### Table of minimum direct gaps for crystals that contain silicon

For 15 crystals that contain silicon, we calculated the minimum direct gaps with LDA, using GPAW 26.7.0. The results are collected in the table. The structures used here come from an earlier relaxation with PBEsol, not with the method of the present calculations. You do not need a calculation for the mean atomic mass: it is determined by the formula alone.

```
crystal,minimum direct gap (eV),mean atomic mass (u)
Sr2Si (Pnma),0.2,67.8
Si5Ge (I-4m2),0.5,35.5
BaSi2 (Pnma),0.7,64.5
CdSiO3 (Cm),0.8,37.7
Si3C (R3),0.9,24.1
ZrSi5N8 (R-3m),1.5,24.6
SiGe2SnO8 (Cmmm),1.7,35.0
Si5PbN8 (I-4),2.4,32.8
HfSiO4 (I4_1md),3.2,45.1
HfSiSnO6 (P2),3.3,46.8
TiSiO4 (P2),4.0,23.3
Si3N4 (I-43d),4.1,20.0
TiSi3O8 (P3),4.4,21.7
BeSiN2 (Pna2_1),5.1,16.3
SiO2 (P4_32_12),5.4,20.0
```

The minimum direct gap ranges from 0.2 eV for Sr2Si to 5.4 eV for SiO2. On the whole, the minimum direct gap falls as the mean atomic mass rises: where the mean atomic mass is higher, the minimum direct gap is mostly smaller. Not every pair fits. Take HfSiSnO6 (mean atomic mass 46.8 u, minimum direct gap 3.3 eV) and Si3C (mean atomic mass 24.1 u, minimum direct gap 0.9 eV): HfSiSnO6 has the higher mean atomic mass, yet its minimum direct gap is larger.